Calculated band gaps of crystals of space group Pm

Using VASP 6.6.1, the band gaps were calculated at the PBE+D3 level for 7 crystals of space group Pm, and the values are summarised in the following table. Structural relaxation had been performed separately, using PBEsol, before the properties were calculated. The column for mean atomic mass requires no calculation, since it is fixed by the formula of each crystal.

```json
[
  {"crystal": "Si2Sn3C3", "mean atomic mass (u)": 56, "band gap (eV)": 0.000},
  {"crystal": "Si2Pb3C3", "mean atomic mass (u)": 89, "band gap (eV)": 0.000},
  {"crystal": "GaInAsP", "mean atomic mass (u)": 73, "band gap (eV)": 0.424},
  {"crystal": "Zn3CdS4", "mean atomic mass (u)": 55, "band gap (eV)": 1.832},
  {"crystal": "Zn3CdO4", "mean atomic mass (u)": 47, "band gap (eV)": 0.359},
  {"crystal": "Zn3CdTe4", "mean atomic mass (u)": 102, "band gap (eV)": 1.081},
  {"crystal": "Zn3CdSe4", "mean atomic mass (u)": 78, "band gap (eV)": 1.056}
]
```

The data show no consistent trend linking the band gap to the mean atomic mass. Separating the table into the 4 crystals that contain cadmium and the others gives mean band gaps of 1.082 eV and 0.141 eV respectively.